# Formation energies computed for crystals that contain nitrogen

For 14 crystals that contain nitrogen we compute the formation energies with PBE, using VASP 6.6.1, and collect the results in the table below. We derive the mean atomic mass from the formula alone, not from the calculations.

| crystal | structure | mean atomic mass (u) | formation energy (eV/atom) |
|---|---|---|---|
| ScTi2N3 | Immm | 30.5 | -1.786 |
| YScN2 | R-3m | 40.5 | -1.774 |
| Hf6CN5 | P-3m1 | 96.1 | -1.652 |
| ZrHf2CN2 | C2 | 81.4 | -1.555 |
| HfTi2CN2 | Immm | 52.4 | -1.481 |
| Zr2Ta3N5 | R-3m | 79.5 | -1.220 |
| TaNbN2 | P-6 | 75.5 | -1.183 |
| NbV2N3 | P-6m2 | 39.5 | -1.122 |
| Sc2Al2InN5 | R-3m | 32.9 | -1.099 |
| Ti6WMoC2N2 | C2 | 51.6 | -0.837 |
| TaW2N3 | P-62c | 98.4 | -0.445 |
| Al4Ga4As5PN2 | Cm | 51.3 | -0.418 |
| AlSbPN | R3m | 48.4 | -0.023 |
| KAgPbN2 | P-4m2 | 76.4 | 0.852 |

Across the table, the mean atomic mass and the formation energy vary without a recognizable pattern. Among these crystals, KAgPbN2 has the highest formation energy, 0.852 eV/atom, and ScTi2N3 the lowest, -1.786 eV/atom. If we separate the 3 crystals that contain hafnium from the rest, their mean formation energy is -1.563 eV/atom, against -0.823 eV/atom for the remainder.

The calculations say nothing about whether all of these crystals can be made. Some of them are purely hypothetical.